### Overview of minimum direct gap, formation energy and effective electron mass in crystals of space group P-1 that contain chlorine

Calculated with r2SCAN+D3(BJ) in VASP 6.6.1, the minimum direct gap, formation energy and effective electron mass of 6 crystals of space group P-1 that contain chlorine are collected in the table below. Unlike the other columns, the mean atomic mass comes directly from the formula.

```
crystal        minimum direct gap (eV)  formation energy (eV/atom)  mean atomic mass (u)  electron mass (mₑ)
TeH5C9ClO                          1.0                      -0.096                 17.19                 3.0
As2H2C9S2Cl2                       1.0                       0.141                 23.23                 2.9
Cd3Br4Cl2                          3.7                      -1.278                 80.86                 0.3
PtH12C12N2Cl4                      1.1                      -0.233                 16.81                 0.9
PdH12C12N2Cl4                      1.4                      -0.243                 13.95                 1.0
PCl2                               2.8                      -0.714                 33.96                 1.2
```

Of all entries, TeH5C9ClO has the largest effective electron mass, at 3.0 mₑ, and Cd3Br4Cl2 the smallest, at 0.3 mₑ. The table shows a tendency for a larger minimum direct gap to go along with a smaller effective electron mass. Compared with PtH12C12N2Cl4, PCl2 has the larger minimum direct gap (2.8 eV against 1.1 eV), yet its effective electron mass, at 1.2 mₑ against 0.9 mₑ, is larger.